## Crystals that contain germanium: calculated Poisson's ratio and Debye temperature

For 9 crystals that contain germanium, the Poisson's ratio and Debye temperature were calculated with MACE-MPA-0 using MACE 0.3.16, and the results are collected in the table below.

```
crystal      structure  Poisson's ratio  elastic Debye temperature (K)
Ge9Sn              R3m             0.28                            296
VW2Si4Ge2           Cm             0.21                            566
NbWSi3Ge          Amm2             0.22                            570
CdGe2SnO7           C2             0.35                            389
Pt3IrSi2Ge2         Pm             0.34                            297
Ga2Ge2O7          C2/c             0.27                            454
CoPt5Si2Ge          Pm             0.39                            237
Y2HfGeO7            Cm             0.35                            351
Si3GeSnC5       C222_1             0.24                            706
```

Si3GeSnC5 tops the table for Debye temperature with 706 K, while CoPt5Si2Ge comes last with 237 K. There is a broad tendency for a higher Poisson's ratio to go with a lower Debye temperature. The tendency does not hold for CdGe2SnO7 and Ge9Sn. The Poisson's ratio is 0.35 for CdGe2SnO7 and 0.28 for Ge9Sn, while the Debye temperature is 389 K and 296 K respectively, so the Debye temperature of CdGe2SnO7 is higher.

Calculations of this kind do not show whether all of these crystals can be made, and some of them exist only on paper.